**Calculated effective hole mass, effective electron mass and band gap of crystals of space group P3m1**

For 14 crystals of space group P3m1, the effective hole mass, effective electron mass and band gap listed here come from calculations with r2SCAN, carried out in Quantum ESPRESSO. The crystal structures used here had previously been brought to equilibrium with PBE. The mean atomic mass does not come from the calculations at all but simply from the composition in the formula.

```
crystal    hole mass (mₑ)  electron mass (mₑ)  band gap (eV)  mean atomic mass (u)
YAlO3               1.373                 0.4            3.2                  32.8
MgHgS2              0.355                 0.1            1.0                  72.3
ScCuS2              0.569                 0.8            1.2                  43.2
ScAl2BP4            0.491                 0.2            1.0                  29.2
MgZn2CdS4           0.578                 0.2            2.0                  49.5
Li4S3O              1.349                 0.6            0.9                  17.5
Zn3HgS4             0.472                 0.2            1.1                  65.6
MgZn2CdO4           0.707                 0.2            0.8                  41.4
ScAl2BN4            1.094                 0.8            2.7                  20.7
LaScO3              1.830                 1.0            4.0                  46.4
TiSiC2              0.723                 1.1            0.8                  25.0
ZnSiN2              0.623                 0.2            0.8                  30.4
B2PN                0.309                 0.4            0.7                  16.7
Cd2HgS3             0.189                 0.1            0.5                  86.9
```

At one end of the range stands LaScO3, whose effective hole mass of 1.830 mₑ is the largest here. At the other end is Cd2HgS3, with 0.189 mₑ. In most cases, the crystals with the larger effective hole mass are also the ones with the larger effective electron mass. The comparison between MgZn2CdS4 and B2PN breaks the pattern. The effective hole mass is 0.578 mₑ for MgZn2CdS4 and 0.309 mₑ for B2PN, but the effective electron mass of MgZn2CdS4, 0.2 mₑ, is smaller than the 0.4 mₑ found for B2PN. Although ScCuS2 and MgZn2CdS4 share almost the same effective hole mass, namely 0.569 mₑ and 0.578 mₑ, they differ markedly in effective electron mass, with 0.8 mₑ and 0.2 mₑ. The calculations leave aside whether these crystals can all be synthesised, and indeed some of them are known only on paper.